The table lists 7 sodium vacancies. For each, the maximum shift of a host atom, outward shift of the neighbours and defect formation energy come from PET-OMat-S calculations run in UPET 0.3.1.

```
crystal   crystal structure                                       defect  max. shift of a host atom (Å)  mean outward shift of neighbours (Å)  defect formation energy (eV)
Na4MnSN2             P4/mmm  Na vacancy (10-fold site), cell of 31 atoms                           1.21                                -1.214                          0.12
Na2BrF                 R-3m                 Na vacancy, cell of 51 atoms                           0.29                                 0.279                          2.32
NaNO3                  R-3c                 Na vacancy, cell of 39 atoms                           0.18                                 0.139                          3.95
NaAg2           cubic Laves                 Na vacancy, cell of 23 atoms                           0.18                                -0.024                          0.60
NaSbO3                Fd-3m                 Na vacancy, cell of 39 atoms                           0.17                                 0.068                          3.71
Na3In2Ag              Fd-3m                 Na vacancy, cell of 23 atoms                           0.13                                -0.036                          0.57
NaGa4                I4/mmm                 Na vacancy, cell of 24 atoms                           0.07                                -0.015                          0.32
```

The Na vacancy in Na2BrF has the largest outward shift of the neighbours in the table (0.279 Å). The smallest outward shift of the neighbours belongs to the Na vacancy in Na4MnSN2 (-1.214 Å). There is a tendency for the outward shift of the neighbours to be larger in crystals whose defect formation energy is higher. The Na vacancy in NaNO3 and the Na vacancy in Na2BrF go against this. The defect formation energy of the Na vacancy in NaNO3 is higher (3.95 eV against 2.32 eV), but its outward shift of the neighbours is smaller (0.139 Å against 0.279 Å). All defects here are neutral. Their energies refer to atoms exchanged with the pure elements.